## Point defects in crystals that contain silicon: gap between filled and empty levels and maximum atomic spin moment

Below are calculated values of gap between filled and empty levels and maximum atomic spin moment for 8 point defects in crystals that contain silicon. The calculations used PBE0 in the unnamed plane-wave code. The geometries used here come from an earlier relaxation with r2SCAN.

| crystal | crystal structure | defect | gap between filled and empty levels (eV) | max. spin moment of an atom (μB) |
|---|---|---|---|---|
| HfSi4C5 | I-4 | B-doped, cell of 40 atoms | 0.000 | 0.188 |
| ScInSi2O7 | C2 | Zn-doped, cell of 44 atoms | 0.892 | 0.220 |
| SiGeO4 | C2 | 12.5% Al | 1.444 | 0.314 |
| MnSiN2 | Pna2_1 | Sb-doped, cell of 32 atoms | 1.720 | 4.026 |
| Y2Si2O7 | P2_1/m | Ba-doped, cell of 44 atoms | 2.300 | 0.400 |
| Ge2SiN4 | Cc | Si vacancy, cell of 27 atoms | 2.371 | 0.582 |
| YScSi2O7 | C2 | Al-doped, cell of 33 atoms | 2.431 | 0.635 |
| K2SiF6 | Fm-3m | F vacancy, cell of 35 atoms | 3.620 | 0.092 |

The gap between filled and empty levels is largest for the F vacancy in K2SiF6, with 3.620 eV. It is smallest for B-doped HfSi4C5, with 0.000 eV. In this set, the gap between filled and empty levels does not follow the maximum atomic spin moment in any clear way.